**Calculated volume per atom, density and formation energy of crystals of space group C2/m**

Listed here are 13 crystals of space group C2/m with their volume per atom, density and formation energy. The values were calculated with PBEsol, using Quantum ESPRESSO 7.5.

| crystal | volume per atom (Å³) | density (g/cm³) | formation energy (eV/atom) |
|---|---|---|---|
| Hf4Al6CuAu | 16.607 | 9.5 | -0.510 |
| LaAlAg2O4 | 14.786 | 6.3 | -1.924 |
| YSc5N6 | 11.674 | 4.7 | -2.033 |
| TiIr3O8 | 10.563 | 9.9 | -1.411 |
| Nb3CN2 | 10.708 | 8.2 | -1.037 |
| Ba2Cu3AgO4 | 16.621 | 6.4 | -1.315 |
| Cd3Os4Si3 | 14.908 | 13.2 | 0.059 |
| BaHf2O5 | 14.770 | 8.1 | -3.451 |
| Mg4Ni3 | 15.808 | 4.1 | -0.018 |
| HfTiO4 | 12.700 | 6.3 | -3.355 |
| Zr6B5C | 14.059 | 6.0 | -0.502 |
| LaMg2TaO6 | 13.303 | 5.8 | -2.890 |
| ZrHf4TiN6 | 11.149 | 11.6 | -1.947 |

The density is highest for Cd3Os4Si3 and lowest for Mg4Ni3, the two values being 13.2 g/cm³ and 4.1 g/cm³. The values give no sign of a systematic link between the density and the formation energy.